## Mean nearest-neighbour distance and density of crystals that contain indium

The following table covers 14 crystals that contain indium and gives their mean nearest-neighbour distance and density as calculated with PET-OMAD-S in UPET. We take the mean atomic mass from the formula. It is not a calculation result.

| crystal | mean nearest-neighbour distance (Å) | density (g/cm³) | mean atomic mass (u) |
|---|---|---|---|
| Al4In2Sb5N (P3m1) | 2.51 | 4.9 | 80 |
| Sc3InN4 (Pmm2) | 2.13 | 4.7 | 38 |
| ScAl3In2N6 (P31m) | 1.95 | 4.8 | 37 |
| GaInBN3 (P3m1) | 1.78 | 6.1 | 40 |
| AlGaInN3 (P3m1) | 1.95 | 5.7 | 42 |
| In2NiCu2Ag3 (R3m) | 2.62 | 9.9 | 92 |
| Ga3InB2P6 (P3m1) | 2.18 | 4.1 | 44 |
| InCdPS (R3m) | 2.52 | 4.8 | 73 |
| In2SiGeO7 (Cm) | 1.76 | 5.4 | 40 |
| GaInCu2S4 (I-42m) | 2.30 | 4.7 | 55 |
| ScAl2InN4 (Pmm2) | 1.97 | 4.7 | 34 |
| AlInAsP (Pm) | 2.45 | 4.3 | 62 |
| Ga3In3Sb4As2 (Cm) | 2.60 | 5.6 | 99 |
| In4Cu4Se7S (Imm2) | 2.41 | 5.7 | 81 |

At 2.62 Å, the mean nearest-neighbour distance of In2NiCu2Ag3 is the largest in the set. In2SiGeO7 has the smallest, 1.76 Å. In general, where the mean atomic mass is higher, the mean nearest-neighbour distance is larger too. In2SiGeO7 and ScAl2InN4 go the other way. In2SiGeO7 has the higher mean atomic mass, 40 u against 34 u, and still its mean nearest-neighbour distance is smaller, 1.76 Å against 1.97 Å.